## Minimum direct gaps of crystals of space group P3m1

The table lists minimum direct gaps for 8 crystals of space group P3m1, calculated with revM11 in VASP 6.6.1. Structural relaxation was done beforehand, with r2SCAN. The mean atomic mass is fixed by the chemical formula rather than computed.

| crystal | minimum direct gap (eV) | mean atomic mass (u) |
|---|---|---|
| MgZn3S4 | 8.469 | 43.6 |
| MgZn3Se4 | 7.095 | 67.0 |
| MgZn3Te4 | 6.480 | 91.4 |
| BeCd2Se3 | 6.299 | 78.5 |
| MgCd2Se3 | 6.254 | 81.0 |
| Al6SbP5 | 5.622 | 36.5 |
| Ga6SbP5 | 4.692 | 57.9 |
| In6SbP5 | 4.087 | 80.5 |

The mean atomic masses do not follow the minimum direct gaps in any recognisable pattern. The 3 crystals that contain antimony have a mean minimum direct gap of 4.800 eV. The others average 6.919 eV. Replacing one element by its heavier group neighbours, as in Al6SbP5 5.622 eV, Ga6SbP5 4.692 eV, In6SbP5 4.087 eV, decreases the minimum direct gap each time.